Table of outward shift of the neighbours, maximum shift of a host atom and defect formation energy for zinc vacancies in crystals that contain sulfur

Calculations with PBEsol in VASP 6.6.1 gave the outward shift of the neighbours, maximum shift of a host atom and defect formation energy listed here for 9 zinc vacancies in crystals that contain sulfur.

| crystal | crystal structure | defect | mean outward shift of neighbours (Å) | max. shift of a host atom (Å) | defect formation energy (eV) |
|---|---|---|---|---|---|
| ZnCd3S4 | P-43m | Zn vacancy, cell of 31 atoms | -0.06 | 0.067 | 4.24 |
| MgZn2CdS4 | P3m1 | Zn vacancy (site 1 of 2), cell of 31 atoms | 0.02 | 0.149 | 4.17 |
| Zn3Cd3SeS5 | P3m1 | Zn vacancy (site 1 of 3), cell of 35 atoms | 0.03 | 0.149 | 3.83 |
| Zn4CdSe4S | R3m | Zn vacancy (site 2 of 4), cell of 29 atoms | -0.14 | 0.153 | 3.19 |
| Zn2SeS | P-4m2 | Zn vacancy, −0.8% biaxial strain in the (001) plane, cell of 31 atoms | -0.14 | 0.223 | 3.42 |
| Zn5Se2S3 | R3m | Zn vacancy (site 4 of 5), cell of 29 atoms | -0.07 | 0.226 | 3.77 |
| Zn2Cd2TeSe2S | P3m1 | Zn vacancy (next to 3 S and 1 Se), cell of 31 atoms | 0.01 | 0.356 | 2.93 |
| Zn5TeSeS3 | Imm2 | Zn vacancy (site 2 of 5), cell of 29 atoms | -0.33 | 0.549 | 1.98 |
| Zn3P2S8 | P-4n2 | Zn vacancy (site 1 of 2), cell of 25 atoms | 0.20 | 0.794 | 2.64 |

Where the maximum shift of a host atom is larger, the defect formation energy is mostly lower. The Zn vacancy in Zn5Se2S3 departs from this pattern relative to the Zn vacancy in Zn4CdSe4S. Its maximum shift of a host atom is larger, 0.226 Å against 0.153 Å, while its defect formation energy is higher, 3.77 eV against 3.19 eV.